The mean nearest-neighbour distance and degree of spin polarisation near the Fermi level of crystals of space group I4mm

The 8 crystals of space group I4mm in the table below are compared by their mean nearest-neighbour distance and degree of spin polarisation near the Fermi level, which were computed with VASP at the PBEsol level.

```
crystal    mean nearest-neighbour distance (Å)  degree of spin polarisation (%)
AlCoPtRu2                               2.5751                                3
AlCoRu                                  2.4939                                9
Co3IrRu                                 2.4844                               24
KYIrO4                                  2.0678                               30
Fe2NiPt2                                2.4786                               33
HfCrAlN3                                2.0307                               40
LuScNiO4                                1.9272                               52
SrCaVO4                                 2.0429                               82
```

At 2.5751 Å, the mean nearest-neighbour distance of AlCoPtRu2 is the largest in the table, whereas LuScNiO4 has the smallest mean nearest-neighbour distance, with 1.9272 Å. There is a tendency in the table for a larger mean nearest-neighbour distance to go together with a lower degree of spin polarisation near the Fermi level, even if not every crystal fits it. One exception can be seen when comparing Fe2NiPt2 with KYIrO4. Although Fe2NiPt2 has the larger mean nearest-neighbour distance (2.4786 Å against 2.0678 Å), its degree of spin polarisation near the Fermi level of 33 % is higher than that of KYIrO4, which is 30 %. A useful comparison is between HfCrAlN3 and SrCaVO4: their mean nearest-neighbour distance is very similar at 2.0307 Å and 2.0429 Å, while their degree of spin polarisation near the Fermi level is clearly different at 40 % and 82 %.